**A table of crystals of space group P-4m2 with their volume per atom, elastic constant C11 and band gap**

The table lists 18 crystals of space group P-4m2 with their volume per atom, elastic constant C11 and band gap, calculated with LDA in VASP 6.6.1.

```
crystal   volume per atom (Å³)  C11 (GPa)  band gap (eV)
HgCdTe2                 33.389         71           0.00
CsKMgSe2                32.075         39           1.53
ZnHg3Te4                31.901         75           0.00
ZnCdTe2                 29.986         81           0.84
Al3InSb4                29.929         96           0.93
In2SbP                  29.031         95           0.00
Al3GaSb4                28.559        103           0.79
HgCdSe2                 27.757         84           0.00
MgHgSe2                 26.716         81           0.55
Al3BSb4                 25.807        114           0.17
Ga2SbAs                 24.915        111           0.00
GePb2C                  24.495         60           0.00
GaInP2                  22.123        143           0.94
CdZnS2                  21.209        117           1.36
SiGeS4                  20.410        167           1.21
Si3Ge                   20.323        180           0.23
Si2GeC                  14.771        135           0.00
Al2PN                   14.501        203           0.00
```

Al2PN has the highest elastic constant C11 in the table, 203 GPa, and CsKMgSe2 the lowest, 39 GPa. A larger volume per atom tends to go with a lower elastic constant C11 in this table. The tendency does not hold for Al3InSb4 and GePb2C. Although Al3InSb4 has the larger volume per atom, 29.929 Å³ compared with 24.495 Å³, its elastic constant C11 of 96 GPa is higher than the 60 GPa of GePb2C. Averaged over the 3 crystals that contain silicon, the elastic constant C11 is 161 GPa. For the remaining crystals the mean is 98 GPa. Calculations with LDA tend to give band gaps below experiment.